## Band gaps in a set of crystals that contain magnesium

Using VASP 6.6.1 with LDA, we calculated the band gaps for 13 crystals that contain magnesium. The table shows what came out. All structures used here had first been relaxed with PBE. The mean atomic mass simply follows from each formula and does not come from the calculations. A calculation of this type does not establish that a crystal can be made, and some of the crystals considered here exist only on paper.

| crystal | structure | mean atomic mass (u) | band gap (eV) |
|---|---|---|---|
| Mg4ZnPd | C2/m | 44.84 | 0.00 |
| SrMg2N2 | P-3m1 | 32.85 | 1.69 |
| MgSnO3 | R-3 | 38.20 | 2.50 |
| MgHfOs2C4 | P4mm | 78.91 | 0.00 |
| Li2MgMn3O8 | R-3m | 23.64 | 0.48 |
| CaMgSi | Pnma | 30.82 | 0.00 |
| MgZnSi2N4 | P2_1 | 25.24 | 3.54 |
| MgZnO2 | P-4m2 | 30.42 | 1.83 |
| MgTiOs2C4 | P4mm | 62.58 | 0.00 |
| MgIrP2 | R3m | 69.62 | 0.00 |
| MgTiO3 | R-3 | 24.03 | 3.46 |
| MgSiO3 | R-3 | 20.08 | 5.72 |
| Ba4MgCdSn2 | R-3m | 115.43 | 0.00 |

Li2MgMn3O8 and MgTiO3 have nearly the same mean atomic mass (23.64 u and 24.03 u) but clearly different band gaps: 0.48 eV and 3.46 eV. As a rule of thumb for this table, the band gap is smaller in crystals whose mean atomic mass is higher. Not every pair fits. MgSnO3 has a mean atomic mass of 38.20 u and Li2MgMn3O8 one of 23.64 u, so the mean atomic mass of MgSnO3 is higher, but the band gap of MgSnO3 is larger: 2.50 eV, compared with 0.48 eV for Li2MgMn3O8. Among the crystals that contain oxygen, 5 in all, the mean band gap is 2.80 eV, while the remaining crystals average 0.65 eV.